### Calculated elastic constant C11, minimum optical phonon frequency, elastic constant C44 and c-axis Drude plasma energy for crystals of space group P3m1

What follows is a table of 19 crystals of space group P3m1. The elastic constant C11, minimum optical phonon frequency, elastic constant C44 and c-axis Drude plasma energy in it were calculated at the PBEsol level with the unnamed code.

<table>
<tr><th>crystal</th><th>C11 (GPa)</th><th>min. optical phonon at Γ (cm⁻¹)</th><th>C44 (GPa)</th><th>c-axis Drude plasma energy (eV)</th></tr>
<tr><td>TiCu</td><td>97</td><td>83.8</td><td>40</td><td>2.22</td></tr>
<tr><td>InAu2Pd</td><td>142</td><td>54.5</td><td>43</td><td>6.36</td></tr>
<tr><td>Al3CuAg</td><td>160</td><td>94.5</td><td>28</td><td>5.65</td></tr>
<tr><td>Ti2AlCu</td><td>169</td><td>102.5</td><td>60</td><td>1.49</td></tr>
<tr><td>ZrWSi</td><td>207</td><td>132.1</td><td>78</td><td>3.26</td></tr>
<tr><td>TaWGe</td><td>252</td><td>66.2</td><td>78</td><td>4.41</td></tr>
<tr><td>NbMoSiC</td><td>289</td><td>174.6</td><td>164</td><td>3.79</td></tr>
<tr><td>AlNiRu</td><td>354</td><td>121.1</td><td>82</td><td>3.57</td></tr>
<tr><td>TaWSiC</td><td>360</td><td>134.5</td><td>187</td><td>4.28</td></tr>
<tr><td>NbMoN</td><td>377</td><td>130.8</td><td>93</td><td>7.00</td></tr>
<tr><td>WMoGeC</td><td>432</td><td>157.1</td><td>214</td><td>5.05</td></tr>
<tr><td>Ta2NbVC2</td><td>470</td><td>80.5</td><td>95</td><td>2.52</td></tr>
<tr><td>Ta3MoC2</td><td>497</td><td>74.9</td><td>129</td><td>4.46</td></tr>
<tr><td>Ta2VWC2</td><td>498</td><td>74.3</td><td>117</td><td>4.59</td></tr>
<tr><td>Hf2TiC2N</td><td>516</td><td>117.2</td><td>203</td><td>4.28</td></tr>
<tr><td>ZrHfRuN3</td><td>543</td><td>114.8</td><td>189</td><td>5.41</td></tr>
<tr><td>Hf2WCN2</td><td>543</td><td>90.6</td><td>140</td><td>1.94</td></tr>
<tr><td>HfNbWC3</td><td>573</td><td>101.7</td><td>250</td><td>4.93</td></tr>
<tr><td>NiIrRu2</td><td>575</td><td>108.9</td><td>113</td><td>6.20</td></tr>
</table>

In this set, NbMoN has the highest c-axis Drude plasma energy, 7.00 eV, and Ti2AlCu the lowest, 1.49 eV. Elastic constant C11 and c-axis Drude plasma energy don't seem to be connected in any obvious way here. The mean c-axis Drude plasma energy is 2.66 eV for the 3 crystals that contain titanium and 4.59 eV for all the others.